### Table: Fermi velocity, lattice parameter a and density of states near the Fermi level, crystals of space group F-43m that contain platinum

Calculated Fermi velocity, lattice parameter a and density of states near the Fermi level for 15 crystals of space group F-43m that contain platinum (PBE, CP2K 2026.2). The mean atomic mass is not a calculated result but follows from the formula. Not all of these crystals need be possible to make. The calculations do not settle that, and some exist only on paper.

```
crystal,mean Fermi velocity (×10⁵ m/s),a (Å),mean atomic mass (u),DOS within 0.2 eV of the Fermi level (states/eV per atom)
LiGaInPt,10.745,6.44,97,0.2
LiGaCdPt,10.576,6.39,96,0.3
LiGaAuPt,9.805,6.30,117,0.3
LiGaAgPt,9.666,6.29,95,0.3
CuAgPtSn,8.856,6.49,121,0.4
Li2InPt,8.624,6.39,81,0.4
CuAuPtSn,8.236,6.51,144,0.4
CuPdPtSn,8.174,6.39,121,0.4
InCuPtSn,7.543,6.78,123,0.5
AlNiCuPt,6.254,5.95,86,0.5
GaNiCuPt,5.252,5.97,97,0.5
MnGaNiPt,4.882,6.05,95,0.6
AlCuPtRh,3.746,6.11,97,0.7
GaFeNiPt,3.100,6.01,95,0.9
ZrHfAlPt,2.351,6.64,123,1.6
```

The largest lattice parameter a in the table is that of InCuPtSn (6.78 Å), the smallest that of AlNiCuPt (5.95 Å). Most crystals with a higher mean atomic mass have a larger lattice parameter a too, but the trend is not strict.

Compare GaNiCuPt with Li2InPt: GaNiCuPt has the higher mean atomic mass (97 u against 81 u) but the smaller lattice parameter a (5.97 Å against 6.39 Å). For the 4 entries that contain nickel, the mean lattice parameter a comes to 6.00 Å, against 6.43 Å for the others.